# A comparison of density of states near the Fermi level and Fermi velocity in crystals that contain silver

For this report, 11 crystals that contain silver were studied. Their density of states near the Fermi level and Fermi velocity, as calculated with SCAN in GPAW 26.7.0, are shown in the table. The crystal structures used here had been relaxed beforehand with a different method, PBE. The column with the mean atomic mass follows from the formula alone and is not a calculated result.

| crystal | structure | mean atomic mass (u) | DOS within 0.2 eV of the Fermi level (states/eV per atom) | mean Fermi velocity (×10⁵ m/s) |
|---|---|---|---|---|
| AgAu | R-3m | 152.4 | 0.28 | 13.653 |
| LuAg | CsCl type | 141.4 | 0.52 | 6.957 |
| MgAg3 | Cu3Au type | 87.0 | 0.28 | 12.641 |
| TiGa2Ag | Heusler | 73.8 | 0.56 | 4.627 |
| InAgPCl | P-6m2 | 72.3 | 0.47 | 5.681 |
| TiCu2Ag | Heusler | 70.7 | 0.71 | 3.607 |
| AlCoAg | P3m1 | 64.6 | 0.45 | 4.755 |
| LiAg | I4_1/amd | 57.4 | 0.31 | 9.047 |
| Al2CuAg | Heusler | 56.3 | 0.37 | 9.244 |
| TiAl2Ag | Heusler | 52.4 | 0.58 | 4.439 |
| Li2Ag | R3m | 40.6 | 0.34 | 9.421 |

For the crystals that contain titanium, 3 in total, the mean density of states near the Fermi level is 0.62 states/eV per atom. For the rest it is 0.38 states/eV per atom. As a rough trend, the Fermi velocity is lower for crystals whose density of states near the Fermi level is higher. LuAg and AlCoAg go against this tendency. LuAg has the higher density of states near the Fermi level of the two (0.52 states/eV per atom against 0.45 states/eV per atom), but its Fermi velocity (6.957 ×10⁵ m/s) is higher than that of AlCoAg (4.755 ×10⁵ m/s).